### Table of mean nearest-neighbour distance and density for crystals that contain cobalt

The following table contains the mean nearest-neighbour distance and density of 14 crystals that contain cobalt. None of the values are measured. They were obtained from calculations with PBEsol in Quantum ESPRESSO 7.5. Unlike the other columns, the mean atomic mass is not calculated but is fixed by the chemical formula.

```
crystal	structure	mean atomic mass (u)	mean nearest-neighbour distance (Å)	density (g/cm³)
Al7Co4CuRh2	Amm2	49.6	2.47	6.8
Zr6Al2Co	P-62m	73.4	2.75	6.3
Ti3CoNi2Si2Ge	Pm	49.9	2.40	6.4
CoCuPt2	R-3m	128.2	2.61	16.1
CoNiPtRu	Pmmm	103.4	2.56	13.9
Zr4In5Co2	P2/m	96.1	2.68	8.1
CoAgO2	P6_3/mmc	49.7	1.95	7.7
LaZnCo3Ni	P-6m2	73.3	2.52	8.5
ZrCo2	cubic Laves	69.7	2.54	8.9
CoNiSi4	Pmmn	38.3	2.29	5.0
Ti2Co2NiSi4	P3m1	42.7	2.34	5.2
Co5Mo3	R32	72.8	2.34	10.0
CoSbSe3	P4mm	83.5	2.41	6.4
CoPt3B4	Pm	85.9	2.00	13.6
```

Of all the entries, CoNiSi4 shows the lowest density and CoCuPt2 the highest, with values of 5.0 g/cm³ and 16.1 g/cm³ respectively. A higher density usually goes together with a higher mean atomic mass in this table. Not every pair follows this rule. With 7.7 g/cm³ against 6.3 g/cm³, CoAgO2 has a higher density than Zr6Al2Co, but its mean atomic mass is lower: 49.7 u compared with 73.4 u. The atoms of Zr6Al2Co occupy more room than those of CoAgO2, at 19.5 Å³ against 10.7 Å³ per atom. This is why Zr6Al2Co is less dense even though its atoms are heavier. ZrCo2 also departs from the tendency. Its density of 8.9 g/cm³ is higher than the 6.4 g/cm³ of CoSbSe3, yet its mean atomic mass, 69.7 u, is lower than that of CoSbSe3, which is 83.5 u. Despite its heavier atoms, CoSbSe3 has the lower density. Each atom of CoSbSe3 takes up 21.7 Å³, while each atom of ZrCo2 takes up 13.1 Å³, and this difference accounts for the result.